We calculate the band gap, ionisation energy and electron affinity of 6 films that contain germanium. We use PBE and run the calculations in VASP. The table below shows the results.

```
crystal	crystal structure	film	band gap (eV)	ionisation energy (eV)	electron affinity (eV)
SiGe(100)	Pnma	9.8 Å, H-capped	0.631	4.5	3.8
SiGe2Sn(11-20)	R3m	8.3 Å, H-capped	0.939	4.6	3.6
Si3Ge(010)	P2_1/m	5.8 Å, H-capped	2.076	5.2	3.1
HfGeO4(100)	I-4m2	7.7 Å	2.584	6.7	4.1
Si3GeSn2(100)	Imm2	6.2 Å, H-capped	0.894	4.6	3.7
GeO2(010)	Pbcn	10.8 Å	1.274	7.7	6.4
```

The band gap ranges from 0.631 eV for SiGe(100) to 2.584 eV for HfGeO4(100). Crystals with a higher ionisation energy mostly have a larger band gap as well. An exception is GeO2(010) against Si3Ge(010): GeO2(010) has the higher ionisation energy of the two (7.7 eV against 5.2 eV), yet its band gap of 1.274 eV is smaller than that of Si3Ge(010) (2.076 eV).